## The ionisation energy and minimum direct gap of films that contain nitrogen

Here we collect the ionisation energy and minimum direct gap of 7 films that contain nitrogen. Every value was calculated with r2SCAN+D3(BJ), using VASP. The crystal structures had been relaxed beforehand with PBE.

| crystal | crystal structure | film | ionisation energy (eV) | minimum direct gap (eV) |
|---|---|---|---|---|
| Ga3InN4(10-10) | – | 11 Å, In at the surface | 4.897 | 0.6 |
| Zn3Si2GeN6(10-10) | P31m | 14.0 Å | 5.106 | 0.7 |
| In2PN(11-20) | P3m1 | 7.8 Å | 5.448 | 0.8 |
| Ge3N4(0001) | P6_3/m | 7.8 Å | 6.185 | 1.0 |
| GaN(10-10) | wurtzite | 11.2 Å | 5.905 | 1.8 |
| Si3N4(0001) | P6_3/m | 7.3 Å | 6.001 | 2.3 |
| Al2GaAs2N(100) | Imm2 | 3.8 Å | 5.921 | 2.8 |

As a rule of thumb, the ionisation energy tends to be higher where the minimum direct gap is larger. There are exceptions. Not all crystals follow this pattern. The minimum direct gap is larger for Al2GaAs2N(100) (2.8 eV) than for Ge3N4(0001) (1.0 eV), whereas the ionisation energy of Al2GaAs2N(100) (5.921 eV) is lower than that of Ge3N4(0001) (6.185 eV). Of all the crystals in the table, Ge3N4(0001) has the highest ionisation energy at 6.185 eV, while Ga3InN4(10-10) has the lowest ionisation energy at 4.897 eV.